This table gives the band gaps of 9 crystals of space group R3m, as obtained from HSE06 calculations carried out in the unnamed code. The crystal structures used here had been relaxed beforehand with r2SCAN. The mean atomic mass is given for reference. It depends only on the formula and was not computed.

```
crystal      mean atomic mass (u)  band gap (eV)
Zn2CdHgS4                   71.50            1.7
AlGa3As2P2                  55.99            2.0
Li3TaSe3S                   58.84            3.6
Zn5Cd2Te7                  103.21            1.8
Ti2InN                      56.14            0.0
Cd4HgTe3Se2                119.10            0.7
Ga7As6P                     69.18            1.5
ZnSe                        72.18            2.5
Si7Ge3                      41.45            1.1
```

Among the crystals in the table, Li3TaSe3S has the largest band gap (3.6 eV) and Ti2InN has the smallest band gap (0.0 eV). Knowing the band gap of a crystal in this set tells one little about its mean atomic mass.